### A look at effective hole mass and band gap across crystals of three elements

Below you'll find the effective hole mass and band gap of 14 crystals of three elements. Everything was calculated in VASP at the mBJ level. The atomic positions and cells were relaxed with HSE06 first. The mean atomic mass is fixed by the formula alone and isn't an output of the calculations.

| crystal | structure | mean atomic mass (u) | hole mass (mₑ) | band gap (eV) |
|---|---|---|---|---|
| Pb2TeSe | P4/mmm | 155.2 | 0.12 | 0.64 |
| BaPb3O4 | I4mm | 102.9 | 2.65 | 2.78 |
| KTlO | C2/m | 86.5 | 1.71 | 2.15 |
| ScAuO2 | R-3m | 68.5 | 0.49 | 2.43 |
| Ga2GeS | I-42d | 61.0 | 0.39 | 1.55 |
| NbBiO4 | P2/c | 61.0 | 0.91 | 2.79 |
| MgWN2 | P6_3/mmc | 59.0 | 0.41 | 1.32 |
| Mg3ZnSe4 | P-43m | 56.8 | 0.63 | 3.55 |
| SrWO4 | I4_1/a | 55.9 | 3.19 | 5.52 |
| CaSn2O5 | C2/c | 44.7 | 2.59 | 3.38 |
| Ca6SeS5 | P-62m | 40.0 | 0.64 | 3.47 |
| CaGe2O5 | C2/c | 33.2 | 3.27 | 4.77 |
| B4AsP3 | Cm | 26.4 | 0.38 | 1.82 |
| MgCN2 | R-3m | 16.1 | 1.33 | 5.17 |

Of all the crystals listed, SrWO4 comes out with the largest band gap, 5.52 eV, while Pb2TeSe has the smallest, 0.64 eV. There's a general trend here: the larger the band gap, the larger the effective hole mass, more or less. One exception is Mg3ZnSe4 against BaPb3O4: Mg3ZnSe4 has the larger band gap (3.55 eV versus 2.78 eV), but its effective hole mass is smaller, 0.63 mₑ versus 2.65 mₑ. With band gap at 2.78 eV and 2.79 eV, BaPb3O4 and NbBiO4 are practically twins there, but not in effective hole mass, where they have 2.65 mₑ and 0.91 mₑ.